**Crystals that contain aluminium and their calculated minimum direct gaps**

The table below lists the minimum direct gaps of 16 crystals that contain aluminium, calculated with RPBE in Quantum ESPRESSO. Before these calculations, the structures were relaxed with a different method, PBEsol. Unlike the other columns, the mean atomic mass is taken from the formula rather than from any calculation.

| crystal | structure | mean atomic mass (u) | minimum direct gap (eV) |
|---|---|---|---|
| AlBO3 | R-3c | 17.2 | 6.13 |
| Na2LiAlF6 | Fm-3m | 19.4 | 7.13 |
| Al2O3 | R-3 | 20.4 | 5.98 |
| Al2BP3 | I-4m2 | 26.3 | 1.05 |
| AlGa3O6 | R3 | 33.2 | 3.71 |
| YScAlN3 | Imm2 | 33.8 | 1.17 |
| Y2ScAlN4 | R3m | 38.2 | 1.21 |
| AlGa2P3 | I-4m2 | 43.2 | 1.88 |
| Al5As4P | R3m | 46.6 | 2.11 |
| AlIn2N3 | P3m1 | 49.8 | 0.40 |
| AlGa2AsP2 | Imm2 | 50.5 | 1.69 |
| Al2SbP | R3m | 51.7 | 0.44 |
| AlInAsP | Cc | 61.9 | 1.38 |
| AlSb | wurtzite | 74.4 | 1.07 |
| AlIn2As3 | P3m1 | 80.2 | 0.35 |
| Al2GaSb3 | I-4m2 | 81.5 | 0.82 |

The minimum direct gap ranges from 0.35 eV for AlIn2As3 to 7.13 eV for Na2LiAlF6. As a rule, though not without exceptions, a higher mean atomic mass goes together with a smaller minimum direct gap in this table. Compare Al5As4P with Al2BP3. The mean atomic mass is 46.6 u for Al5As4P and 26.3 u for Al2BP3, so it is higher for Al5As4P, yet the minimum direct gap of Al5As4P, 2.11 eV, is larger than the 1.05 eV of Al2BP3. The 3 crystals that contain oxygen have a mean minimum direct gap of 5.27 eV, against 1.59 eV for the others.

It should be kept in mind that such calculations do not show whether every one of these crystals can be made. Some are known only as hypothetical structures.